The table below lists the mean nearest-neighbour distance and density of states near the Fermi level of 18 crystals that contain tantalum, all calculated with HISS+SOC in the unnamed code.

\begin{tabular}{lrrr}
\hline
crystal & structure & mean nearest-neighbour distance (Å) & DOS within 0.2 eV of the Fermi level (states/eV per atom) \\
\hline
TaAl3 & I4/mmm & 2.70 & 0.101 \\
Ta3Ir & Pm-3n & 2.64 & 0.192 \\
TaMoN & P4/nmm & 2.18 & 0.202 \\
TaAlN & P4/nmm & 2.32 & 0.230 \\
Ta6CN2 & P-31m & 2.15 & 0.249 \\
Ta3Rh & Pm-3n & 2.64 & 0.254 \\
ZrTaAlC & P6\_3mc & 2.37 & 0.256 \\
TiTaAlC & P6\_3mc & 2.29 & 0.256 \\
Ta6RhIr & Pm-3 & 2.63 & 0.259 \\
Ta3MoN4 & P-6m2 & 2.19 & 0.267 \\
TaCrN & P4/nmm & 2.11 & 0.267 \\
TaAlMoC & P6\_3mc & 2.27 & 0.314 \\
TiTaN & P4/nmm & 2.21 & 0.379 \\
TaNbN & P4/nmm & 2.23 & 0.418 \\
TaMo7 & P4/mmm & 2.72 & 0.427 \\
TaWN2 & P3m1 & 1.95 & 0.570 \\
Ta3Pd & Pm-3n & 2.65 & 0.751 \\
Ta3Pt & Pm-3n & 2.65 & 0.752 \\
\hline
\end{tabular}

There is no clear trend linking density of states near the Fermi level to mean nearest-neighbour distance among these crystals. The density of states near the Fermi level runs from 0.101 states/eV per atom for TaAl3 up to 0.752 states/eV per atom for Ta3Pt.